### A table of crystals of space group Pnma that contain silicon with their formation energy, mean nearest-neighbour distance and lattice parameter c

The following table holds 8 crystals of space group Pnma that contain silicon. For each of them the formation energy, mean nearest-neighbour distance and lattice parameter c were calculated with LDA, and the program used was GPAW 26.7.0.

| crystal | formation energy (eV/atom) | mean nearest-neighbour distance (Å) | c (Å) |
|---|---|---|---|
| NiSi | -0.60 | 2.246 | 5.49 |
| NbPtSi | -0.85 | 2.461 | 7.31 |
| TiSi | -0.85 | 2.450 | 4.93 |
| HfSi | -0.90 | 2.552 | 5.17 |
| ScCoSi | -0.96 | 2.404 | 6.63 |
| HfPdSi | -1.03 | 2.530 | 7.47 |
| ZrSi | -1.03 | 2.570 | 5.24 |
| HfPtSi | -1.16 | 2.532 | 7.46 |

If we compare two crystals, the one with the larger mean nearest-neighbour distance will in most cases have the lower formation energy. NbPtSi and ScCoSi go against this. Although NbPtSi has the larger mean nearest-neighbour distance of the two (2.461 Å and 2.404 Å), its formation energy of -0.85 eV/atom is higher than the -0.96 eV/atom of ScCoSi. Of all the crystals in the table, ZrSi has the largest mean nearest-neighbour distance, 2.570 Å, and NiSi the smallest, 2.246 Å. Along TiSi 2.450 Å, ZrSi 2.570 Å, HfSi 2.552 Å, where a single element moves down its group, the mean nearest-neighbour distance changes direction on the way.